The table below contains 16 crystals that contain oxygen, together with their net spin moments per atom as calculated in VASP with SCAN. The structures entering these calculations were taken from an earlier relaxation with PBEsol. The column of mean atomic mass requires no calculation, as it is determined by the formula.

```json
[
  {"crystal": "CaRuPbBiO6 (F-43m)", "mean atomic mass (u)": 65.3, "net moment per atom (μB)": 0.00},
  {"crystal": "BiFeO3 (R3c)", "mean atomic mass (u)": 62.6, "net moment per atom (μB)": 0.00},
  {"crystal": "CaFePbBiO6 (F-43m)", "mean atomic mass (u)": 60.8, "net moment per atom (μB)": 0.31},
  {"crystal": "FeRuBiSbO6 (R3)", "mean atomic mass (u)": 58.4, "net moment per atom (μB)": 0.40},
  {"crystal": "Ta2CoO6 (P4_2/mnm)", "mean atomic mass (u)": 57.4, "net moment per atom (μB)": 0.33},
  {"crystal": "Gd2Mo2O7 (Fd-3m)", "mean atomic mass (u)": 56.2, "net moment per atom (μB)": 1.64},
  {"crystal": "LaFe2PbO6 (R32)", "mean atomic mass (u)": 55.4, "net moment per atom (μB)": 0.80},
  {"crystal": "Sr2NiWO6 (P4/mcc)", "mean atomic mass (u)": 51.4, "net moment per atom (μB)": 0.20},
  {"crystal": "CrCuSn2O6 (R3)", "mean atomic mass (u)": 44.9, "net moment per atom (μB)": 0.31},
  {"crystal": "BaZrFe2O6 (R3)", "mean atomic mass (u)": 43.6, "net moment per atom (μB)": 0.00},
  {"crystal": "KMo2O4 (spinel)", "mean atomic mass (u)": 42.1, "net moment per atom (μB)": 0.71},
  {"crystal": "Nb3VO8 (C2/m)", "mean atomic mass (u)": 38.1, "net moment per atom (μB)": 0.29},
  {"crystal": "TiGaO3 (R3c)", "mean atomic mass (u)": 33.1, "net moment per atom (μB)": 0.20},
  {"crystal": "Ti2NbVO8 (Immm)", "mean atomic mass (u)": 30.6, "net moment per atom (μB)": 0.17},
  {"crystal": "Fe2PO5 (I4_1/amd)", "mean atomic mass (u)": 27.8, "net moment per atom (μB)": 0.00},
  {"crystal": "TiVO4 (Pmn2_1)", "mean atomic mass (u)": 27.1, "net moment per atom (μB)": 0.17}
]
```

Knowing the mean atomic mass of a crystal in this table gives no clear indication of its net spin moment per atom. Although the mean atomic mass of Gd2Mo2O7 (56.2 u) is close to that of LaFe2PbO6 (55.4 u), their net spin moment per atom differs clearly: 1.64 μB against 0.80 μB.